**Table of elastic constant C12, lattice parameter a, Poisson's ratio and longitudinal speed of sound for crystals of space group P-62m that contain molybdenum**

The table lists 7 crystals of space group P-62m that contain molybdenum together with their elastic constant C12, lattice parameter a, Poisson's ratio and longitudinal speed of sound, as calculated with PBEsol in the unnamed code.

| crystal | C12 (GPa) | a (Å) | Poisson's ratio | longitudinal speed of sound (km/s) |
|---|---|---|---|---|
| Pt5Mo | 219 | 4.78 | 0.3808 | 4.49 |
| Pd5Mo | 185 | 4.76 | 0.3702 | 5.15 |
| Ta2MoN3 | 274 | 5.15 | 0.3124 | 6.46 |
| Rh5Mo | 200 | 4.69 | 0.3014 | 6.28 |
| HfMoSi | 131 | 6.99 | 0.2907 | 5.58 |
| NbMoSi | 164 | 6.89 | 0.2782 | 7.04 |
| TaMo2N3 | 190 | 4.98 | 0.2772 | 7.46 |

As a rough rule here, the higher the Poisson's ratio, the lower the longitudinal speed of sound. Compare Ta2MoN3 with HfMoSi. The Poisson's ratio is higher for Ta2MoN3 (0.3124 against 0.2907), but the longitudinal speed of sound of Ta2MoN3 is higher (6.46 km/s against 5.58 km/s).